Calculated gap between filled and empty levels, change in volume per atom and distance to the site's neighbours of vanadium-doped crystals

We calculated the gap between filled and empty levels, change in volume per atom and distance to the site's neighbours of 13 vanadium-doped crystals at the PBEsol level with the unnamed code. The values are listed in the table below.

```
crystal	crystal structure	defect	gap between filled and empty levels (eV)	change in volume (%)	mean distance to neighbours (Å)
ZrTiO4	P2/c	V-doped, cell of 36 atoms	0.384	-1.9	1.96
Nb2O5	C2/c	V-doped, cell of 28 atoms	2.245	-1.7	1.92
Zr2HfTiO8	I-42m	V-doped, cell of 60 atoms	0.647	-1.3	2.09
Ba2ZrTiO6	Fm-3m	V-doped, cell of 40 atoms	0.000	-1.3	1.99
CaTiO3	Pnma	V-doped, cell of 40 atoms	0.000	-0.6	1.91
TiO2	Imma	V-doped, +3% biaxial strain in the (100) plane, cell of 30 atoms	0.000	-0.5	1.94
ZrO2	Pca2_1	V-doped, cell of 48 atoms	0.410	-0.4	2.11
TiZnO3	R-3	V-doped, cell of 40 atoms	0.000	-0.4	1.94
Si2SnO6	C2	V-doped, cell of 36 atoms	0.082	-0.1	1.78
NiO	R-3m	V-doped, cell of 52 atoms	0.000	0.6	2.03
Ge3N4	P31c	V-doped, cell of 28 atoms	0.000	0.7	1.85
MgZnSi2O6	R3	V-doped, cell of 40 atoms	0.257	1.5	1.91
ZrHfSi2O8	Cm	V-doped, cell of 36 atoms	0.458	1.8	1.94
```

The gap between filled and empty levels and the distance to the site's neighbours do not appear to be correlated in any obvious way for these crystals.